## Crystals of space group Pmn2_1: calculated lattice parameter b, lattice parameter a, band gap and density

For each of 9 crystals of space group Pmn2_1, we calculated the lattice parameter b, lattice parameter a, band gap and density with WC, using GPAW 26.7.0.

| crystal | b (Å) | a (Å) | band gap (eV) | density (g/cm³) |
|---|---|---|---|---|
| MgZnO2 | 5.6045 | 3.268 | 1.8 | 4.266 |
| FeTeSe | 5.9432 | 3.712 | 0.2 | 7.959 |
| RuTeSe | 6.1670 | 3.893 | 0.5 | 8.408 |
| OsTeSe | 6.1762 | 3.938 | 0.5 | 10.726 |
| CdPbS2 | 7.1071 | 3.871 | 1.0 | 6.764 |
| CdPbSe2 | 7.2536 | 4.029 | 0.6 | 7.557 |
| CdPbTe2 | 7.4952 | 4.299 | 0.0 | 7.724 |
| Cd2SeS | 8.4239 | 4.205 | 0.6 | 5.301 |
| Cd2TeS | 8.7271 | 4.345 | 0.3 | 5.523 |

- Cd2TeS has the largest lattice parameter b in the set, at 8.7271 Å, while the smallest lattice parameter b belongs to MgZnO2, at 5.6045 Å.
- On the whole, the larger the lattice parameter a, the larger the lattice parameter b.
- Compare RuTeSe and CdPbS2. The lattice parameter a of RuTeSe (3.893 Å) is larger than that of CdPbS2 (3.871 Å), but the lattice parameter b of RuTeSe (6.1670 Å) is smaller than that of CdPbS2 (7.1071 Å).
- Averaged over the 5 crystals that contain cadmium, the lattice parameter b is 7.8014 Å. For the remaining crystals the mean is 5.9727 Å.
- The lattice parameter b grows steadily as we move down the group in CdPbS2 7.1071 Å, CdPbSe2 7.2536 Å, CdPbTe2 7.4952 Å.